## The effective electron mass, density and mean nearest-neighbour distance of crystals of space group P1 compared

The table below lists the effective electron mass, density and mean nearest-neighbour distance of 18 crystals of space group P1, all calculated with PBEsol in the unnamed code.

| crystal | electron mass (mₑ) | density (g/cm³) | mean nearest-neighbour distance (Å) |
|---|---|---|---|
| Si3CO8 | 0.59 | 2.2 | 1.5197 |
| Li8SeS3O16 | 1.71 | 2.4 | 1.6419 |
| Si3SnO8 | 0.86 | 2.4 | 1.6495 |
| Li8Se3SO16 | 0.88 | 2.7 | 1.7014 |
| B3P2C6N | 0.80 | 3.4 | 1.6357 |
| HfSiGe4Sn2O16 | 0.58 | 4.2 | 1.7640 |
| Al3Ga2InAs4P2 | 0.09 | 4.3 | 2.4101 |
| ZnBe2Cd3S6 | 0.20 | 4.3 | 2.2237 |
| ZnGa2CdCu2S6 | 0.11 | 4.5 | 2.2925 |
| AlInCu2SeS3 | 0.12 | 4.6 | 2.3110 |
| ScInSiGeO7 | 0.43 | 4.6 | 1.7574 |
| Al2GaIn3As4P2 | 0.06 | 4.7 | 2.4494 |
| Zr3HfS8 | 0.71 | 5.1 | 2.5116 |
| Zn4Cd8Te4Se5S3 | 0.08 | 5.5 | 2.5157 |
| Zn2Cd3HgTe6 | 0.04 | 6.2 | 2.6893 |
| Pd3PtTe2Se2S4 | 0.50 | 6.7 | 2.3342 |
| Y2TaNbO8 | 1.48 | 6.8 | 2.0257 |
| PdPt3Te2Se2S4 | 0.54 | 7.7 | 2.3381 |

If we order the crystals by effective electron mass, the mean nearest-neighbour distance mostly decreases along the list, so a larger effective electron mass tends to come with a smaller mean nearest-neighbour distance. A case that runs against it is Zr3HfS8, whose effective electron mass of 0.71 mₑ exceeds the 0.20 mₑ of ZnBe2Cd3S6, while its mean nearest-neighbour distance of 2.5116 Å is larger than the value for ZnBe2Cd3S6, 2.2237 Å. If we split the table, the 7 crystals that contain oxygen come to a mean effective electron mass of 0.93 mₑ, and the remaining ones to 0.30 mₑ.